# Hydrogen-doped crystals: substitution energy and change in volume per atom

Listed below are 10 hydrogen-doped crystals together with their substitution energy and change in volume per atom, as obtained from calculations with SevenNet-l3i5 in SevenNet 0.13.0.

| crystal | crystal structure | defect | substitution energy (eV) | change in volume (%) |
|---|---|---|---|---|
| GeO2 | P3_121 | H-doped, cell of 27 atoms | 3.7 | 2.23 |
| CaPd3O4 | Pm-3n | H-doped, cell of 32 atoms | 2.2 | -0.67 |
| CsOs2O6 | Fd-3m | H-doped, cell of 36 atoms | 2.0 | 0.11 |
| SiO2 | P3_121 | H-doped, cell of 27 atoms | 5.9 | 0.48 |
| LiTiO2 | P4/mmm | H-doped, cell of 32 atoms | 4.9 | 0.40 |
| HfNbCN | P3m1 | H-doped, cell of 36 atoms | 2.2 | 0.13 |
| HfO2 | P2_1/c | H-doped, cell of 24 atoms | 5.5 | 0.36 |
| SrTiO3 | P4/mbm | H-doped, cell of 30 atoms | 4.1 | 0.30 |
| IrO2 | P4_2/mnm | H-doped, cell of 24 atoms | 3.1 | -0.32 |
| CuO | P4_2/mmc | H-doped, cell of 32 atoms | 2.0 | -0.88 |

Crystals with a higher substitution energy tend to have a larger change in volume per atom as well, although the relation is not strict. A counterexample is provided by H-doped HfO2 and H-doped GeO2. The former has the higher substitution energy, 5.5 eV as opposed to 3.7 eV, but the smaller change in volume per atom, 0.36 % as opposed to 2.23 %. The defect energies are given for neutral defects, with atoms exchanged with the pure elements.